Computed mean nearest-neighbour distance, density and minimum direct gap across crystals that contain carbon

Calculations with GPAW at the SCAN level have now been completed for 18 crystals that contain carbon, and the table gives their mean nearest-neighbour distance, density and minimum direct gap.

```
crystal    structure  mean nearest-neighbour distance (Å)  density (g/cm³)  minimum direct gap (eV)
HfC      zinc blende                                2.168           10.084                      0.6
HfSiC2           R3m                                1.965            7.337                      1.6
SnC      zinc blende                                2.182            6.785                      0.9
B2TeC          I-42d                                1.846            5.887                      0.5
GeC           P6_3mc                                1.979            5.877                      3.4
GeC      zinc blende                                1.982            5.866                      3.7
Cs2PtC2        P-3m1                                2.225            5.575                      1.4
ZrC      zinc blende                                2.196            5.260                      0.8
GeSiC2           R3m                                1.770            4.460                      2.4
TiC      zinc blende                                2.040            3.802                      0.7
GeC3O8            C2                                1.400            3.744                      4.9
SiC           P6_3mc                                1.886            3.212                      3.8
SiC      zinc blende                                1.888            3.211                      5.1
SiC         wurtzite                                1.885            3.210                      4.5
B2CS           I-42d                                1.723            3.108                      1.6
CaC2          I4/mmm                                1.690            2.239                      2.7
KAsCO            R3m                                1.747            2.190                      3.5
KCNO             R3m                                1.588            1.742                      5.1
```

Looking across the table, mean nearest-neighbour distance and density tend to rise together, although the trend is not strict. The trend does not hold for ZrC and HfSiC2. Although ZrC has the larger mean nearest-neighbour distance (2.196 Å against 1.965 Å), its density is lower: 5.260 g/cm³ against 7.337 g/cm³. One more exception appears for TiC and B2TeC. Even though TiC has the larger mean nearest-neighbour distance, 2.040 Å versus 1.846 Å for B2TeC, the density of TiC is lower, with 3.802 g/cm³ versus 5.887 g/cm³. Along SiC (zinc blende) 1.888 Å, GeC (zinc blende) 1.982 Å, SnC 2.182 Å, one element is replaced by the next one down its group, and the mean nearest-neighbour distance goes up at each step. Although HfC and ZrC have nearly the same mean nearest-neighbour distance (2.168 Å and 2.196 Å), their densities differ clearly, at 10.084 g/cm³ and 5.260 g/cm³. Among these crystals, Cs2PtC2 has the largest mean nearest-neighbour distance (2.225 Å) and GeC3O8 the smallest (1.400 Å).